### Results: mean nearest-neighbour distance and surface energy for films that contain aluminium

For 16 films that contain aluminium I calculated the mean nearest-neighbour distance and surface energy with PET-OMat-S, using UPET. The results are in the table.

| crystal | crystal structure | film | mean nearest-neighbour distance (Å) | surface energy (J/m²) |
|---|---|---|---|---|
| Nb2AlN3(100) | C2/m | 14.0 Å | 2.0545 | 2.397 |
| Sc2AlInN4(11-20) | R-3m | 7.9 Å | 2.0833 | 2.061 |
| Sc2AlN3(001) | Cmcm | 8.7 Å | 2.0848 | 1.013 |
| AlGa2P3(11-20) | P3m1 | 3.8 Å | 2.3093 | 0.626 |
| Al4SbAsP2(010) | Cm | 4.1 Å | 2.3694 | 0.534 |
| Al3AsP2(11-20) | P3m1 | 5.9 Å | 2.3698 | 0.850 |
| AlNiCu(010) | Imm2 | 6.6 Å | 2.4544 | 1.905 |
| AlGa2As3(010) | Imm2 | 6.0 Å | 2.4714 | 0.590 |
| AlGa4As5(11-20) | R3m | 6.1 Å | 2.4725 | 0.617 |
| NbAl2Ni(100) | I-4m2 | 7.5 Å | 2.5213 | 1.722 |
| MnCrAlSb(001) | P2_1 | 9.9 Å | 2.6169 | 0.820 |
| Ti2AlCu(001) | P2_1/m | 15.0 Å | 2.6291 | 2.094 |
| SrAlCdSi2(11-20) | P3m1 | 8.6 Å | 2.6730 | 0.632 |
| AlSb(110) | zinc blende | 10.9 Å | 2.6827 | 0.548 |
| Li9Al4(001) | C2/m | 15.5 Å | 2.7013 | 0.663 |
| HfAl(11-20) | WC type | 7.7 Å | 2.8428 | 1.412 |

Of all entries, Nb2AlN3(100) comes out with the highest surface energy (2.397 J/m²). The lowest surface energy is that of Al4SbAsP2(010), at 0.534 J/m². The surface energy and the mean nearest-neighbour distance do not appear to be related in any clear way here. Among the entries, 3 crystals contain nitrogen. Their mean surface energy is 1.824 J/m², while the others average 1.001 J/m². Sc2AlInN4(11-20) and Ti2AlCu(001) have nearly the same surface energy (2.061 J/m² and 2.094 J/m²) but clearly different mean nearest-neighbour distances: 2.0833 Å and 2.6291 Å.